**Elastic constant C13, Grüneisen parameter and entropy at 298 K of crystals that contain strontium**

The table below lists elastic constant C13, Grüneisen parameter and entropy at 298 K for 10 crystals that contain strontium, calculated with PBEsol in VASP. The column for mean atomic mass is obtained from the formula of each crystal and not from the calculations.

| crystal | mean atomic mass (u) | C13 (GPa) | Grüneisen parameter at 300 K | entropy at 298 K (J/(K·mol of atoms)) |
|---|---|---|---|---|
| SrCo2Si2 (I4/mmm) | 52.3 | 58.39 | 1.10 | 26 |
| SrPd5 (P6/mmm) | 103.3 | 96.19 | 1.85 | 39 |
| SrCuP (P6_3/mmc) | 60.7 | 43.12 | 1.48 | 33 |
| SrCuO2 (P4/mmm) | 45.8 | 47.92 | 1.66 | 25 |
| SrAuSb (P6_3/mmc) | 135.5 | 23.57 | 1.43 | 48 |
| SrZnSbF (P4/nmm) | 73.4 | 34.97 | 1.39 | 38 |
| SrRh2Ge2 (I4/mmm) | 87.7 | 59.80 | 1.47 | 34 |
| SrAlSiH (P3m1) | 35.9 | 25.25 | 1.15 | 22 |
| SrHBr (P4/nmm) | 56.2 | 28.05 | 1.61 | 30 |
| Sr2PI (R-3m) | 83.3 | 19.12 | 1.44 | 42 |

- Of all entries, SrAuSb has the highest entropy at 298 K (48 J/(K·mol of atoms)) and SrAlSiH the lowest (22 J/(K·mol of atoms)).
- A higher mean atomic mass mostly goes together with a higher entropy at 298 K in this table.
- An exception is found in SrPd5 and Sr2PI: the mean atomic mass of SrPd5 is higher (103.3 u against 83.3 u), but its entropy at 298 K of 39 J/(K·mol of atoms) is lower than the 42 J/(K·mol of atoms) of Sr2PI.